## Calculated density, mean nearest-neighbour distance, maximum zone-centre phonon frequency without LO shift and formation energy of crystals that contain titanium

The table below lists the calculated density, mean nearest-neighbour distance, maximum zone-centre phonon frequency without LO shift and formation energy of 13 crystals that contain titanium. All values were obtained with PET-OMat-S in UPET 0.3.1.

| crystal | structure | density (g/cm³) | mean nearest-neighbour distance (Å) | max. phonon at Γ, no LO shift (cm⁻¹) | formation energy (eV/atom) |
|---|---|---|---|---|---|
| BaTiH2S2 | Pmm2 | 4.5 | 2.1986 | 1466.36 | -0.9011 |
| ZrTi2NiSi4 | Pmm2 | 4.9 | 2.4873 | 390.95 | -0.4636 |
| HfTi7Si8 | Cm | 5.0 | 2.4948 | 455.57 | -0.7666 |
| La3Ti3Al2C2 | P4mm | 5.2 | 2.3649 | 646.83 | -0.1875 |
| Ti4ZnGeC2 | P-6m2 | 5.4 | 2.2899 | 635.51 | -0.7179 |
| ZrTiMo2Si4 | Pmm2 | 5.9 | 2.5579 | 391.32 | -0.3357 |
| Ti3NbN4 | P4/mmm | 6.1 | 2.1139 | 563.52 | -1.5538 |
| Zr2TiNbN2 | Amm2 | 6.6 | 2.1638 | 542.70 | -1.2026 |
| TiZn3 | Cu3Au type | 6.7 | 2.7714 | 250.56 | -0.2083 |
| Ti6PdPt | P4/mmm | 7.6 | 2.7535 | 244.73 | -0.3928 |
| TiRh | CsCl type | 8.3 | 2.6906 | 188.43 | -0.7205 |
| TiNb2Mo3 | P4/mmm | 8.7 | 2.7780 | 259.65 | -0.0702 |
| ZrHfTiN3 | Imm2 | 8.9 | 2.2111 | 553.55 | -1.7776 |

Among these crystals, TiNb2Mo3 has the highest formation energy (-0.0702 eV/atom), while ZrHfTiN3 has the lowest (-1.7776 eV/atom). The mean nearest-neighbour distance and the formation energy tend to rise together: a larger mean nearest-neighbour distance usually comes with a higher formation energy. Against this trend, TiRh has a larger mean nearest-neighbour distance than La3Ti3Al2C2 (2.6906 Å versus 2.3649 Å), and still the formation energy of TiRh is lower: -0.7205 eV/atom against -0.1875 eV/atom. The same kind of deviation is seen between HfTi7Si8 and Ti4ZnGeC2. The mean nearest-neighbour distance of HfTi7Si8 is larger than that of Ti4ZnGeC2 (2.4948 Å and 2.2899 Å), and yet the formation energy of HfTi7Si8 is lower, at -0.7666 eV/atom against -0.7179 eV/atom.

Not every crystal considered here is necessarily one that can be made. The calculations do not decide this, and some of the structures exist only on paper.